Below are distance to the site's neighbours and change in volume per atom of 18 point defects in crystals that contain hafnium. We calculated them with SevenNet 0.13.0 at the SevenNet-l3i5 level.

\begin{tabular}{lrrrr}
\hline
crystal & crystal structure & defect & mean distance to neighbours (Å) & change in volume (\%) \\
\hline
HfGe5N8 & I-4 & In-doped, cell of 28 atoms & 2.16 & 2.894 \\
HfO2 & P2\_1/c & Cd-doped, cell of 24 atoms & 2.31 & 2.866 \\
Zr2HfTi2N5 & R3m & 6.67\% S & 2.42 & 2.789 \\
Hf2Al4C5 & R-3m & 8.33\% In & 2.26 & 2.086 \\
ZrHfSi2O8 & Cm & 12.5\% V & 1.97 & 1.571 \\
ZrHfAl4C5 & R3m & B-doped, cell of 33 atoms & 2.11 & 0.918 \\
HfSiO4 & P6\_3mc & 16.7\% In & 2.02 & 0.874 \\
Hf3Nb2Al3 & P6\_3/mcm & Zr-doped, cell of 32 atoms & 2.82 & 0.873 \\
HfTi2NbN4 & C2/m & 25\% Zr & 2.24 & 0.229 \\
HfTiSi4 & C2/m & Sc-doped, cell of 36 atoms & 2.77 & 0.128 \\
HfN & rock salt & O-doped, cell of 54 atoms & 2.26 & 0.079 \\
Hf2TiC3 & P2/m & 12.5\% Sc & 2.36 & 0.071 \\
HfCo2 & cubic Laves & Ni-doped, cell of 24 atoms & 2.44 & 0.068 \\
Zr3HfCN3 & R3m & Sc-doped, cell of 32 atoms & 2.34 & -0.185 \\
ZrHfN2 & P-6m2 & 12.5\% O, −1.2\% biaxial strain in the (0001) plane & 2.29 & -0.272 \\
HfSn2 & P6\_222 & 16.7\% Ti & 3.11 & -0.676 \\
BaHfN2 & P4/nmm & Ta-doped, cell of 32 atoms & 2.07 & -0.855 \\
HfTi2N3 & P-3m1 & W-doped, cell of 24 atoms & 2.16 & -1.129 \\
\hline
\end{tabular}

We see no clear pattern between change in volume per atom and distance to the site's neighbours in this set. Averaged over the 3 crystals that contain oxygen, the change in volume per atom is 1.770 %. For the rest it is 0.468 %. The largest change in volume per atom in the table belongs to In-doped HfGe5N8, at 2.894 %. The smallest belongs to W-doped HfTi2N3, at −1.129 %. The change in volume per atom of HfSiO4 with 16.7% In (0.874 %) is close to that of Zr-doped Hf3Nb2Al3 (0.873 %). The distance to the site's neighbours, however, is 2.02 Å for HfSiO4 with 16.7% In and 2.82 Å for Zr-doped Hf3Nb2Al3.